Results for point defects in crystals that contain sodium: maximum gap near the Fermi level and maximum atomic spin moment

This table records the maximum gap near the Fermi level and maximum atomic spin moment obtained for 7 point defects in crystals that contain sodium. All values were calculated with PBE0 in VASP 6.6.1. All structures used here had been relaxed beforehand with PBE.

```
crystal,crystal structure,defect,max. gap near the Fermi level (eV),max. spin moment of an atom (μB)
NaNO3,R32,"Si-doped, cell of 45 atoms",3.7,0.302
NaLiC2,C2,"Ba-doped, cell of 24 atoms",3.8,0.145
Na3BrO,Pm-3m,25% S,2.8,0.238
Na2CuAgO4,P-1,"N-doped, cell of 24 atoms",3.0,0.729
NaCrSe2,R-3m,"Li interstitial, cell of 29 atoms",1.1,3.442
Na4Br3Cl,Pm-3m,16.7% Te,2.5,0.462
NaNbO3,R3c,"Hf-doped, cell of 30 atoms",3.7,0.169
```

As a tendency, the maximum atomic spin moment was smaller for crystals with a larger maximum gap near the Fermi level. Si-doped NaNO3 was an exception when compared with Na3BrO with 25% S. Its maximum gap near the Fermi level was larger, 3.7 eV against 2.8 eV, and yet its maximum atomic spin moment was larger, 0.302 μB against 0.238 μB.